Calculated values for films with (110) faces: electron affinity, ionisation energy and minimum direct gap

The table that follows gives calculated values of electron affinity, ionisation energy and minimum direct gap for 11 films with (110) faces. All calculations were run in VASP 6.6.1 with MS2. The crystal structures had been relaxed beforehand with PBEsol.

| crystal | crystal structure | film | electron affinity (eV) | ionisation energy (eV) | minimum direct gap (eV) |
|---|---|---|---|---|---|
| GePbSeS(110) | Pmn2_1 | 7.6 Å | 3.569 | 4.312 | 1.027 |
| Cu5I2Cl3(110) | – | 9 Å, I at the surface | 3.686 | 4.670 | 0.984 |
| Cu5Cl3F2(110) | – | 9 Å, F at the surface | 4.006 | 4.749 | 1.273 |
| RuS2(110) | Pa-3 | 7.9 Å | 4.506 | 4.868 | 0.391 |
| InCuSe2(110) | I-42d | 8.2 Å | 4.264 | 5.090 | 0.825 |
| Cu5Br2Cl3(110) | – | 9 Å, Br at the surface | 3.923 | 5.171 | 1.248 |
| BC2N(110) | P222_1 | 10.2 Å | 4.953 | 5.602 | 0.654 |
| AlAs(110) | zinc blende | 10.0 Å | 4.587 | 5.629 | 1.453 |
| CdSe(110) | zinc blende | 12.9 Å | 4.360 | 5.841 | 1.481 |
| BN(110) | zinc blende | 7.7 Å | 3.827 | 6.751 | 3.523 |
| SiS2(110) | I-42d | 13.3 Å | 4.195 | 6.968 | 2.849 |

The table shows a general tendency for the ionisation energy to rise with the minimum direct gap, even if individual crystals depart from it. The tendency is not without exceptions. Thus Cu5Cl3F2(110) has a larger minimum direct gap than BC2N(110) (1.273 eV against 0.654 eV), yet its ionisation energy is lower: 4.749 eV compared with 5.602 eV. No crystal in the table exceeds BN(110) in minimum direct gap (3.523 eV), and none falls below RuS2(110) (0.391 eV).